**The interlayer binding energy and work function of sheets that contain tellurium**

For 6 sheets that contain tellurium we tabulate the interlayer binding energy and work function. These are computed results, obtained with PBE+D3(BJ) using VASP 6.6.1.

| crystal | form | binding energy of the two layers (J/m²) | work function (eV) |
|---|---|---|---|
| Ce2TeI2 | parallel, I over Te | 0.2670 | 3.794 |
| PtTe2 | turned 180°, Te over Pt | 0.6330 | 4.237 |
| SiTe2 | turned 180°, Te over Si | 0.3919 | 4.702 |
| HfTe2 | turned 180°, Te over Hf | 0.4492 | 4.755 |
| Tl2GePbTe2 | parallel, Te over Tl | 0.3674 | 4.976 |
| HfTeS | turned 180°, S over Hf | 0.4095 | 5.240 |

We find no clear pattern linking the work function to the interlayer binding energy in this set.